Calculated maximum zone-centre phonon frequency without LO shift, density and mean nearest-neighbour distance of crystals of space group P-4m2

The table below lists the maximum zone-centre phonon frequency without LO shift, density and mean nearest-neighbour distance of 14 crystals of space group P-4m2. I calculate all values with PBE in VASP.

| crystal | max. phonon at Γ, no LO shift (cm⁻¹) | density (g/cm³) | mean nearest-neighbour distance (Å) |
|---|---|---|---|
| Hg2PbP2 | 180.30 | 9.192 | 2.8514 |
| ZnCdSe2 | 184.70 | 5.247 | 2.5458 |
| Ge2SnPb | 199.24 | 6.171 | 2.7261 |
| Al2GaInSb4 | 314.39 | 4.761 | 2.7222 |
| HfSiGe2 | 317.52 | 5.782 | 2.4967 |
| GaInAsP | 329.56 | 4.817 | 2.5028 |
| SiGe2Sn | 352.05 | 4.726 | 2.5146 |
| In2PN | 417.02 | 5.471 | 2.3263 |
| Ni2PCl | 470.74 | 4.793 | 2.2149 |
| ZnCuO2 | 484.95 | 5.517 | 1.9890 |
| AlBSb2 | 497.98 | 4.853 | 2.4434 |
| HfNbO4 | 644.06 | 8.451 | 2.0513 |
| ZrSnO4 | 646.40 | 6.412 | 2.0583 |
| HfSiC2 | 736.43 | 7.236 | 2.0048 |

Of all the crystals here, Hg2PbP2 comes out with the highest density (9.192 g/cm³), while SiGe2Sn has the lowest (4.726 g/cm³). Sorting by mean nearest-neighbour distance does not bring the density into any clear order in this set.

Compare HfNbO4 and ZrSnO4. Their mean nearest-neighbour distance is nearly equal, 2.0513 Å against 2.0583 Å, yet the density is 8.451 g/cm³ for the one and 6.412 g/cm³ for the other. Averaged over the crystals that contain hafnium, 3 in all, the density is 7.156 g/cm³. For the rest it is 5.633 g/cm³.